**Results for crystals of space group R-3c: band gaps**

The table lists the band gaps of 8 crystals of space group R-3c, as calculated at the LDA level with CP2K 2026.2. All structures had been relaxed previously, using PBE. Unlike the other quantities, the mean atomic mass follows from the composition alone and was not obtained from the calculations.

```
crystal  mean atomic mass (u)  band gap (eV)
Zr3N2                   60.34            0.0
In2O3                   55.53            0.7
Ga2O3                   37.49            2.2
Ni2O3                   33.08            0.0
YAlO3                   32.78            5.0
MnCO3                   22.99            2.0
Al2O3                   20.39            5.6
NaNO3                   17.00            2.9
```

The band gap and the mean atomic mass are found to change in opposite directions in most cases. A departure from this tendency is seen for In2O3 and Ni2O3. Although the band gap of In2O3 (0.7 eV) is larger than that of Ni2O3 (0.0 eV), its mean atomic mass is higher, at 55.53 u against 33.08 u. With LDA, band gaps are generally obtained smaller than the measured values.